**Crystals that contain arsenic, calculated density, density of states near the Fermi level and volume per atom**

The table lists the density, density of states near the Fermi level and volume per atom of 14 crystals that contain arsenic, calculated with PBE in the unnamed code.

<table>
<tr><th>crystal</th><th>structure</th><th>density (g/cm³)</th><th>DOS within 0.2 eV of the Fermi level (states/eV per atom)</th><th>volume per atom (Å³)</th></tr>
<tr><td>Al2Ga2As3N</td><td>R3m</td><td>4.4</td><td>0.078</td><td>20.598</td></tr>
<tr><td>ZnSiAs2</td><td>R3m</td><td>4.5</td><td>0.156</td><td>22.545</td></tr>
<tr><td>In3AsN2</td><td>P3m1</td><td>6.2</td><td>0.166</td><td>19.922</td></tr>
<tr><td>GaInSbAs3</td><td>P3m1</td><td>5.1</td><td>0.175</td><td>28.658</td></tr>
<tr><td>InPt5As</td><td>P4/mmm</td><td>16.4</td><td>0.183</td><td>16.834</td></tr>
<tr><td>Ga2SbAs3</td><td>Imm2</td><td>5.2</td><td>0.198</td><td>25.997</td></tr>
<tr><td>CuHgAs</td><td>P4/nmm</td><td>9.8</td><td>0.345</td><td>19.055</td></tr>
<tr><td>AlGaCo2Cu2As2</td><td>Pm</td><td>7.2</td><td>0.414</td><td>14.120</td></tr>
<tr><td>Zn2Ni2SbAs</td><td>P4mm</td><td>8.0</td><td>0.438</td><td>15.356</td></tr>
<tr><td>BaSrPd4As4</td><td>C2/m</td><td>7.5</td><td>0.452</td><td>21.061</td></tr>
<tr><td>GaSbAs2</td><td>P-4m2</td><td>4.9</td><td>0.464</td><td>28.960</td></tr>
<tr><td>GeAs2Te2S2</td><td>I-4m2</td><td>5.4</td><td>0.535</td><td>23.959</td></tr>
<tr><td>LiZnFe2As2</td><td>P4mm</td><td>6.4</td><td>0.543</td><td>14.351</td></tr>
<tr><td>TiAs</td><td>rock salt</td><td>5.8</td><td>0.801</td><td>17.468</td></tr>
</table>

InPt5As has the highest density in the table (16.4 g/cm³), Al2Ga2As3N the lowest density (4.4 g/cm³). The density mostly falls as the volume per atom rises, being lower in crystals whose volume per atom is larger. Ga2SbAs3 and Al2Ga2As3N run against the tendency. Ga2SbAs3 has the larger volume per atom, 25.997 Å³ against 20.598 Å³, yet the higher density, 5.2 g/cm³ against 4.4 g/cm³. Heavier atoms make Ga2SbAs3 the denser crystal: its mean atomic mass is 81.00 u, compared with 54.02 u for Al2Ga2As3N. This more than offsets its larger volume per atom. Of the crystals, 3 contain indium. Their mean density is 9.2 g/cm³, against 6.3 g/cm³ for the rest.